# Calculated mean nearest-neighbour distance and density of crystals of space group R3m that contain carbon

Calculations with PBEsol in Quantum ESPRESSO give the mean nearest-neighbour distance and density of 10 crystals of space group R3m that contain carbon, collected in the table. Unlike the other columns, the mean atomic mass comes directly from the formula, not from the calculations. Not all of these crystals are known to be synthesisable, and calculations alone cannot settle the question. Some exist only on paper.

\begin{tabular}{lrrr}
\hline
crystal & mean nearest-neighbour distance (Å) & mean atomic mass (u) & density (g/cm³) \\
\hline
Si8Ge5C & 2.290 & 42.85 & 3.6 \\
TiNbSiC & 2.269 & 45.22 & 5.6 \\
Nb2Si3C5 & 1.938 & 33.01 & 4.6 \\
TiSi3C4 & 1.902 & 22.52 & 3.4 \\
YB3C3 & 1.657 & 22.48 & 3.9 \\
ZrSi4Ge2C3 & 2.102 & 38.49 & 4.6 \\
HfSi3C4 & 1.919 & 38.85 & 5.5 \\
Si9C5 & 1.922 & 22.34 & 3.0 \\
ZrSi3C4 & 1.923 & 27.94 & 4.0 \\
SnGeSiC & 2.094 & 57.86 & 5.2 \\
\hline
\end{tabular}

With 2.290 Å, Si8Ge5C shows the largest mean nearest-neighbour distance. YB3C3 shows the smallest, with 1.657 Å. A higher mean atomic mass mostly goes with a larger mean nearest-neighbour distance. TiSi3C4 departs from this trend: its mean atomic mass of 22.52 u exceeds the 22.34 u of Si9C5, yet its mean nearest-neighbour distance of 1.902 Å is smaller than the 1.922 Å of Si9C5. The mean nearest-neighbour distance shows no steady trend as one element descends its group: TiSi3C4 1.902 Å, ZrSi3C4 1.923 Å, HfSi3C4 1.919 Å.